Below, shear modulus, maximum zone-centre phonon frequency without LO shift, density of states near the Fermi level and minimum optical phonon frequency for 10 crystals of space group P2/m. All of it was calculated in VASP 6.6.1 at the PBEsol level.

```
crystal  shear modulus (GPa)  max. phonon at Γ, no LO shift (cm⁻¹)  DOS within 0.2 eV of the Fermi level (states/eV per atom)  min. optical phonon at Γ (cm⁻¹)
PtSnTe4                21.19                                   172                                                        0.4                               27
PtSnS4                 24.89                                   372                                                        0.1                               52
LiAg2                  25.85                                   349                                                        0.3                               57
CoAuSb4                42.73                                   268                                                        0.4                               76
Al2CuAu                33.86                                   361                                                        0.3                               93
CoNiSe4                47.25                                   245                                                        0.6                               94
NaLiO4                 14.22                                  1198                                                        0.9                               95
Al2CuPt                61.15                                   365                                                        0.3                              106
TiTaMo2                62.77                                   273                                                        1.1                              139
TaNbMo2                80.31                                   243                                                        0.6                              149
```

As the minimum optical phonon frequency goes up, the shear modulus mostly goes up with it. Take NaLiO4 and LiAg2: the minimum optical phonon frequency is higher for NaLiO4 (95 cm⁻¹ against 57 cm⁻¹), but the shear modulus is lower (14.22 GPa against 25.85 GPa).

Looking at shear modulus, the range runs from 14.22 GPa for NaLiO4 up to 80.31 GPa for TaNbMo2. Same minimum optical phonon frequency roughly, 94 cm⁻¹ for CoNiSe4 and 95 cm⁻¹ for NaLiO4, but a clear gap in shear modulus, 47.25 GPa against 14.22 GPa.